### Crystals of space group P2/m and their density, formation energy and volume per atom

The table below lists the density, formation energy and volume per atom of 7 crystals of space group P2/m, as calculated with PBEsol in GPAW 26.7.0. The mean atomic mass given in the table is derived from the composition rather than from the calculations.

```
crystal       density (g/cm³)  formation energy (eV/atom)  mean atomic mass (u)  volume per atom (Å³)
AuBiS4                  6.483                      -0.102                 89.03                 22.80
CuAu3Si4                9.448                       0.080                 95.85                 16.85
Ti3Al6Ni2W              5.832                      -0.391                 50.56                 14.40
CaZn2N2                 4.996                      -0.222                 39.77                 13.22
HfInC2                 10.140                       0.385                 79.33                 12.99
Al7Co3Ni2Pt2            8.367                      -0.696                 62.37                 12.38
SiGe3O8                 5.691                      -1.986                 31.16                  9.09
```

The volume per atom is largest for AuBiS4, with 22.80 Å³, and smallest for SiGe3O8, with 9.09 Å³. A larger volume per atom is usually accompanied by a higher mean atomic mass in this table.

Not every pair follows the trend. Ti3Al6Ni2W, whose volume per atom is larger than that of HfInC2 (14.40 Å³ versus 12.99 Å³), has a mean atomic mass of 50.56 u, which is lower than the 79.33 u found for HfInC2. Although the volume per atom of CaZn2N2 (13.22 Å³) is close to that of HfInC2 (12.99 Å³), the two differ markedly in mean atomic mass, with 39.77 u and 79.33 u.